**Computed ionisation energy and minimum direct gap for films with (110) faces**

Listed here are 9 films with (110) faces with their ionisation energy and minimum direct gap, calculated with RPBE in VASP 6.6.1. The crystal structures had been relaxed beforehand with PBE.

| crystal | crystal structure | film | ionisation energy (eV) | minimum direct gap (eV) |
|---|---|---|---|---|
| SrS(110) | rock salt | 12.8 Å | 4.050 | 2.22 |
| ZnO(110) | zinc blende | 4.9 Å | 5.697 | 1.54 |
| SiGe(110) | zinc blende | 7.9 Å, H-capped | 4.587 | 1.34 |
| AgCl(110) | rock salt | 11.9 Å | 5.615 | 1.22 |
| InBi(110) | zinc blende | 4.8 Å | 4.306 | 1.10 |
| HfSiO4(110) | F-43m | 11.7 Å | 5.409 | 0.71 |
| InAs(110) | – | 13 Å, As at the surface | 4.785 | 0.56 |
| InN(110) | zinc blende | 10.7 Å | 5.039 | 0.45 |
| In3SbAs2(110) | – | 13 Å, Sb at the surface | 4.446 | 0.33 |

Across the table, the minimum direct gap does not predict the ionisation energy in any clear way. The ionisation energy ranges from 4.050 eV for SrS(110) to 5.697 eV for ZnO(110).